# Results for crystals that contain silicon: Debye temperature, elastic constant C11, elastic constant C44 and maximum zone-centre phonon frequency without LO shift

Below are calculated values of Debye temperature, elastic constant C11, elastic constant C44 and maximum zone-centre phonon frequency without LO shift for 14 crystals that contain silicon. All calculations used MACE-MPA-0 in MACE.

| crystal | elastic Debye temperature (K) | C11 (GPa) | C44 (GPa) | max. phonon at Γ, no LO shift (cm⁻¹) |
|---|---|---|---|---|
| SiGe6O8 (F-43m) | 302.9 | 66.6 | 30 | 806.39 |
| Cu2HgSiSe4 (I-42m) | 216.5 | 75.9 | 29 | 365.13 |
| Si9Sn5 (R3m) | 300.7 | 113.0 | 25 | 399.54 |
| HfSiC2 (P6_3mc) | 273.8 | 196.2 | 11 | 623.12 |
| MgSiN2 (P3m1) | 569.6 | 233.7 | 25 | 1021.52 |
| NiPdSi (P3m1) | 317.5 | 243.8 | 49 | 350.95 |
| Pt6SiGe2 (P-62m) | 193.5 | 262.8 | 43 | 296.17 |
| MnAlCoSi (F-43m) | 579.5 | 279.8 | 116 | 331.02 |
| AlNi2Si (P4/mmm) | 396.5 | 285.8 | 88 | 338.69 |
| TiSiO4 (I-4m2) | 740.6 | 315.6 | 101 | 775.48 |
| NiWSi2 (P4/mmm) | 359.3 | 320.5 | 53 | 300.68 |
| Si2Bi2O7 (Fd-3m) | 492.6 | 340.0 | 83 | 675.93 |
| FeSi (P2_13) | 660.7 | 360.4 | 124 | 382.06 |
| NbSiCN (P4/mmm) | 563.0 | 402.4 | 43 | 391.09 |

The extremes of elastic constant C44 are 124 GPa for FeSi and 11 GPa for HfSiC2. Most crystals with a higher elastic constant C44 also show a higher elastic constant C11. MnAlCoSi departs from the tendency relative to NbSiCN: a higher elastic constant C44 (116 GPa against 43 GPa) with a lower elastic constant C11 (279.8 GPa against 402.4 GPa).